**Calculated ionisation energy and electron affinity for sheets that contain antimony**

We calculated the ionisation energy and electron affinity of 6 sheets that contain antimony with HSE06, using VASP, and collect the values below. All crystals entered the calculations in structures previously relaxed with LDA.

| crystal | ionisation energy (eV) | electron affinity (eV) |
|---|---|---|
| Sb2Te3 | 5.0 | 4.021 |
| Sb8TeSe6S5 | 5.3 | 4.249 |
| Bi3SbTe6 | 5.5 | 4.190 |
| Sb2Se3 | 5.5 | 4.633 |
| BiSbTeSe2 | 5.9 | 4.542 |
| Sb2S3 | 5.9 | 4.835 |

Crystals with a larger electron affinity mostly have a higher ionisation energy as well. An exception appears between Sb8TeSe6S5 (electron affinity 4.249 eV, ionisation energy 5.3 eV) and Bi3SbTe6 (electron affinity 4.190 eV, ionisation energy 5.5 eV). The electron affinity is larger for Sb8TeSe6S5, but its ionisation energy is lower.